**Data on crystals of three elements: density of states near the Fermi level and net spin moment per atom**

The density of states near the Fermi level and net spin moment per atom of the 7 crystals of three elements in the following table are calculated values, obtained with r2SCAN+rVV10 as implemented in the unnamed plane-wave code.

| crystal | structure | DOS within 0.2 eV of the Fermi level (states/eV per atom) | net moment per atom (μB) |
|---|---|---|---|
| ZnCuO2 | P-4m2 | 0.376 | 0.25 |
| Hf3VN4 | Pmmm | 0.235 | 0.27 |
| ZrCoH3 | Cmcm | 0.306 | 0.28 |
| TiMnRh2 | Heusler | 0.276 | 1.23 |
| FeCo3Ge | Cmcm | 0.531 | 1.51 |
| MnCo5Pt2 | I4/mmm | 0.531 | 1.77 |
| Fe4Co3Ni | Im-3m | 0.787 | 2.29 |

The density of states near the Fermi level ranges from 0.235 states/eV per atom for Hf3VN4 up to 0.787 states/eV per atom for Fe4Co3Ni. The density of states near the Fermi level and the net spin moment per atom tend to rise together: where the density of states near the Fermi level is higher, the net spin moment per atom is mostly larger too. ZnCuO2 and TiMnRh2 go against this: ZnCuO2 has the higher density of states near the Fermi level of the two (0.376 states/eV per atom against 0.276 states/eV per atom), yet its net spin moment per atom is smaller (0.25 μB against 1.23 μB).